### Calculated density of states near the Fermi level, elastic constant C44 and Young's modulus for crystals that contain aluminium

This entry gives density of states near the Fermi level, elastic constant C44 and Young's modulus for 6 crystals that contain aluminium. The values come from rev-vdW-DF2 calculations in VASP 6.6.1. Mean atomic mass comes from the formula alone, not from the calculations.

```
crystal,mean atomic mass (u),DOS within 0.2 eV of the Fermi level (states/eV per atom),C44 (GPa),Young's modulus (GPa)
Ta3AlC (Pm-3m),116.4,1.362,5.3,21.0
AlP (P-6m2),29.0,0.154,10.2,21.7
AlNi (CsCl type),42.8,0.411,118.9,190.8
AlBAsN (R3m),31.7,0.146,71.7,252.2
AlCo (CsCl type),43.0,0.418,144.0,281.3
AlRu (CsCl type),64.0,0.808,128.2,281.5
```

For Young's modulus, the top value is 281.5 GPa, for AlRu. The bottom value is 21.0 GPa, for Ta3AlC. A higher elastic constant C44 mostly goes with a higher Young's modulus in this table. AlNi goes against this: its elastic constant C44 is higher than that of AlBAsN (118.9 GPa against 71.7 GPa), yet its Young's modulus is lower (190.8 GPa against 252.2 GPa).